## Density of states near the Fermi level and maximum shift of a host atom for point defects in crystals that contain cobalt

I computed density of states near the Fermi level and maximum shift of a host atom for 15 point defects in crystals that contain cobalt with PBE, using VASP. The results are in the table.

\begin{tabular}{lrrrr}
\hline
crystal & crystal structure & defect & DOS within 0.4 eV of the Fermi level (states/eV per atom) & max. shift of a host atom (Å) \\
\hline
YCoIrSi2 & I-4m2 & Y-on-Co antisite, cell of 25 atoms & 0.5 & 0.276 \\
Co2SiO4 & spinel & Co vacancy, cell of 27 atoms & 0.6 & 0.121 \\
CoNiSi4 & R-3m & Si-on-Ni antisite, cell of 24 atoms & 0.3 & 0.096 \\
CoAuAs2 & P-3m1 & Au-on-Co antisite, cell of 36 atoms & 0.6 & 0.199 \\
Al3CoPtRh & P4mm & Rh-on-Pt antisite, cell of 24 atoms & 0.4 & 0.029 \\
Co2CuS4 & spinel & Co-on-Cu antisite, cell of 28 atoms & 0.5 & 0.093 \\
Al5Co & P2/m & Al vacancy (next to 8 Al and 4 Co), +2\% biaxial strain in the (001) plane, cell of 23 atoms & 0.5 & 0.522 \\
TaNbCo6 & P4/mmm & Nb vacancy, cell of 31 atoms & 1.1 & 0.113 \\
Al2CoRh & P4/mmm & Rh vacancy, cell of 31 atoms & 0.4 & 0.078 \\
Al3Co & P4/mmm & Al vacancy (13-fold site), cell of 31 atoms & 0.5 & 0.076 \\
FeCo4 & I4/mmm & Fe vacancy, cell of 24 atoms & 1.1 & 0.154 \\
Co3NiSi8 & Cmmm & Si-on-Co antisite (site 1 of 2), cell of 24 atoms & 0.3 & 0.131 \\
CoNi3Si8 & Pm-3m & Co interstitial, cell of 25 atoms & 0.2 & 2.708 \\
CaCo2P2 & I4/mmm & Ca vacancy, cell of 24 atoms & 0.6 & 0.024 \\
CoSi2 & fluorite & N interstitial, cell of 25 atoms & 0.3 & 0.322 \\
\hline
\end{tabular}

The maximum shift of a host atom and the density of states near the Fermi level show no clear connection here.